**Distance to the site's neighbours and density of states near the Fermi level computed for a set of point defects in crystals that contain titanium**

The distance to the site's neighbours and density of states near the Fermi level given here for 11 point defects in crystals that contain titanium are results of PBE calculations run in VASP.

```
crystal      crystal structure                                         defect  mean distance to neighbours (Å)  DOS within 0.4 eV of the Fermi level (states/eV per atom)
Ti                         hcp                                       6.25% Mg                            2.934                                                       1.28
Ba2TiNbO6               P4/mmm                      Y-doped, cell of 30 atoms                            2.818                                                       0.26
ZrTiSi4                 P2_1/m                     Sc-doped, cell of 24 atoms                            2.788                                                       0.25
HfTiSi2                 P2_1/m  25% Zr, +3% biaxial strain in the (100) plane                            2.762                                                       0.41
HfTi2CN2                  P3m1                                          25% P                            2.583                                                       0.33
TiBr3                        –                                16.7% Se, sheet                            2.414                                                       0.35
Ba2Ti6O13                 C2/m                                       3.85% Cl                            2.401                                                       0.24
Ti2O                 CdI2 type                                        5.56% W                            2.242                                                       0.46
Ti3Cr3Al2C4               P3m1                                       16.7% Nb                            2.228                                                       0.63
TiTaC2                    R-3m                      N-doped, cell of 28 atoms                            2.222                                                       0.31
TiH2                  fluorite                      F-doped, cell of 24 atoms                            2.036                                                       0.53
```

Of all entries, Ti with 6.25% Mg has the largest distance to the site's neighbours (2.934 Å) and F-doped TiH2 the smallest distance to the site's neighbours (2.036 Å). Sorting by the density of states near the Fermi level gives no clear order in the distance to the site's neighbours.